The following table holds calculated density, density of states near the Fermi level and Fermi velocity for 16 elemental crystals. The calculations used revTPSS and were run in VASP.

```
crystal  structure  density (g/cm³)  DOS within 0.2 eV of the Fermi level (states/eV per atom)  mean Fermi velocity (×10⁵ m/s)
Ag             fcc             10.8                                                       0.26                          14.224
Cu             fcc              9.4                                                       0.29                          11.055
Si        I4_1/amd              3.1                                                       0.35                          12.910
Ge        I4_1/amd              6.8                                                       0.37                          13.994
Al             fcc              2.8                                                       0.39                          14.826
Na             bcc              1.1                                                       0.46                          10.581
Sb        I4_1/amd              7.2                                                       0.53                          13.774
Fe             bcc              8.5                                                       0.91                           4.164
Mo             hcp             10.1                                                       1.28                           5.200
Zr             fcc              6.7                                                       1.44                           4.951
Lu             fcc             10.4                                                       1.45                           3.571
Ni             fcc              9.4                                                       1.46                           3.123
Ba             fcc              3.7                                                       1.70                           2.465
Pt             fcc             21.6                                                       1.76                           4.289
Pd             fcc             12.1                                                       2.08                           2.963
Ti             bcc              4.8                                                       2.16                           3.096
```

The density does not follow the density of states near the Fermi level in any recognisable way within this table.